Below are density of states near the Fermi level, maximum atomic spin moment and degree of spin polarisation near the Fermi level for 8 crystals that contain sodium. The values were computed with PBEsol, using SIESTA 5.4.2. Before these calculations, all structures had been relaxed with PBE. The mean atomic mass is not a calculated result. It follows from the formula.

```
crystal	structure	mean atomic mass (u)	DOS within 0.2 eV of the Fermi level (states/eV per atom)	max. spin moment of an atom (μB)	degree of spin polarisation (%)
NaFe2S4	P2/m	37.6	0.78	1.44	97.31
NaCr2S4	P2/m	36.5	0.68	2.79	97.18
NaNb2FeO6	P4/mmm	36.1	0.68	3.42	76.60
Na2CoNiO4	P-3m1	28.5	0.41	0.77	73.77
Na2CoRuO4	C2/m	33.7	0.69	2.61	72.63
Na2CrFeF6	C2/m	26.8	0.73	3.52	39.04
NaLaRu2O6	P4/mmm	46.0	0.73	0.32	13.38
NaLaRu2O6	Amm2	46.0	0.61	0.34	6.03
```

The table shows a tendency toward a smaller maximum atomic spin moment in crystals with a higher mean atomic mass. Against the tendency: mean atomic mass 36.5 u for NaCr2S4 and 28.5 u for Na2CoNiO4, maximum atomic spin moment 2.79 μB and 0.77 μB. The maximum atomic spin moment of NaCr2S4 is thus larger despite its higher mean atomic mass.